# Computed minimum optical phonon frequency, shear modulus, longitudinal speed of sound and density for crystals of three elements

Using UPET with PET-OMat-S, the minimum optical phonon frequency, shear modulus, longitudinal speed of sound and density were calculated for 11 crystals of three elements, and the results are collected below.

```
crystal           min. optical phonon at Γ (cm⁻¹)  shear modulus (GPa)  longitudinal speed of sound (km/s)  density (g/cm³)
Ti2CrB2 (P4/mbm)                            179.9                165.0                               9.107            5.248
Mn2FeNi (P4/mmm)                            162.4                116.7                               5.240            8.589
ZrMoP2 (Imm2)                               158.1                 81.5                               6.495            6.303
MnFe2Co (Cmmm)                               99.1                 79.1                               5.681            8.300
Cu2TeSe (P-6m2)                              84.8                  9.5                               3.548            7.303
MoP2O8 (Pnnm)                                62.5                 36.7                               6.729            3.100
Cu2AgPt (R-3m)                               53.6                 50.2                               4.173           12.416
Na2VF6 (P-31m)                               51.3                 22.4                               4.978            2.902
MgGeAs2 (Pna2_1)                             51.3                 25.2                               4.592            3.994
Si8GeSn3 (Cm)                                21.8                 27.9                               5.121            3.491
Zr3WN4 (Pm-3m)                             -147.7                108.1                               6.657            9.177
```

In terms of longitudinal speed of sound, Ti2CrB2 (9.107 km/s) and Cu2TeSe (3.548 km/s) mark the two ends of the range. In general, the shear modulus is higher where the longitudinal speed of sound is higher, although the trend is not strict. MoP2O8 and Mn2FeNi run against this tendency. The longitudinal speed of sound of MoP2O8 is higher (6.729 km/s against 5.240 km/s), yet its shear modulus is lower (36.7 GPa against 116.7 GPa). With longitudinal speed of sound values of 6.729 km/s and 6.657 km/s, MoP2O8 and Zr3WN4 are close in this respect. Their shear modulus, however, is 36.7 GPa and 108.1 GPa respectively.

Imaginary phonon frequencies appear in the table as negative values. When one occurs, the structure cannot be regarded as stable in this form.